## Minimum direct gap, effective electron mass and mean nearest-neighbour distance of crystals that contain niobium

Here are 11 crystals that contain niobium with their minimum direct gap, effective electron mass and mean nearest-neighbour distance. The values were calculated with r2SCAN, using the unnamed code.

| crystal | structure | minimum direct gap (eV) | electron mass (mₑ) | mean nearest-neighbour distance (Å) |
|---|---|---|---|---|
| Li2TaNbO6 | C2 | 4.32 | 2.02 | 1.975 |
| ScNbO4 | I4_1/a | 4.09 | 1.84 | 1.930 |
| Nb2S5 | C2/c | 0.66 | 0.27 | 2.278 |
| CsNbWO6 | Imma | 3.39 | 0.78 | 2.063 |
| NbMnAlCo | F-43m | 0.44 | 1.00 | 2.559 |
| AgNbO3 | Fd-3m | 1.93 | 0.46 | 2.107 |
| CsKNb2O6 | R3m | 3.26 | 1.48 | 2.063 |
| YNbO4 | C2/m | 4.36 | 1.25 | 1.969 |
| NbGaO4 | P2/c | 3.72 | 1.08 | 1.917 |
| TaNbAg2O6 | R-3 | 1.98 | 0.48 | 2.078 |
| NbGa2SbO8 | Cm | 3.44 | 0.45 | 1.893 |

On the whole, the mean nearest-neighbour distance goes down as the minimum direct gap goes up: where the minimum direct gap is larger, the mean nearest-neighbour distance is mostly smaller. The tendency does not hold for Li2TaNbO6 and NbGa2SbO8. Although Li2TaNbO6 has a larger minimum direct gap (4.32 eV against 3.44 eV), its mean nearest-neighbour distance (1.975 Å) is larger than that of NbGa2SbO8 (1.893 Å). YNbO4 has the largest minimum direct gap in the table, at 4.36 eV. The smallest minimum direct gap belongs to NbMnAlCo, at 0.44 eV.